### Calculated minimum direct gap and ionisation energy for sheets that contain bismuth

Below are minimum direct gap and ionisation energy of 11 sheets that contain bismuth. All values come from LDA calculations in PySCF 2.15.1. The underlying structures come from a prior relaxation with PBE+D3(BJ).

| crystal | form | minimum direct gap (eV) | ionisation energy (eV) |
|---|---|---|---|
| BiSbTeSe2 | turned 180°, Se over Te | 0.6 | 5.47 |
| Bi3SbTe6 | 3 layers | 0.4 | 5.09 |
| BiSbSe3 | parallel, Se over Se | 0.6 | 5.60 |
| BiSb3Te6 | 2 layers | 0.5 | 5.04 |
| BiSbTe3 | 3 layers | 0.3 | 5.03 |
| Bi2Te2Se | parallel, Te over Se | 0.6 | 5.30 |
| Bi2Sb2Te5Se | 2 layers | 0.5 | 5.17 |
| BiI3 | single layer | 2.5 | 6.76 |
| Bi2S3 | single layer | 1.4 | 6.25 |
| BiSbTe2Se | parallel, Te over Te | 0.7 | 5.22 |
| Bi2Te3 | parallel, Te over Te | 0.9 | 5.28 |

Where the minimum direct gap is larger, the ionisation energy is mostly higher as well. The trend does not hold for Bi2Te3 and BiSbSe3. With 0.9 eV against 0.6 eV, the minimum direct gap of Bi2Te3 is larger, while its ionisation energy, 5.28 eV against 5.60 eV, is lower. The minimum direct gap is larger for BiSbTe2Se (0.7 eV) than for BiSbTeSe2 (0.6 eV), but the ionisation energy is lower for BiSbTe2Se (5.22 eV) than for BiSbTeSe2 (5.47 eV), so this pair is another exception. BiI3 has the highest ionisation energy in the table, 6.76 eV. The lowest ionisation energy, 5.03 eV, belongs to BiSbTe3.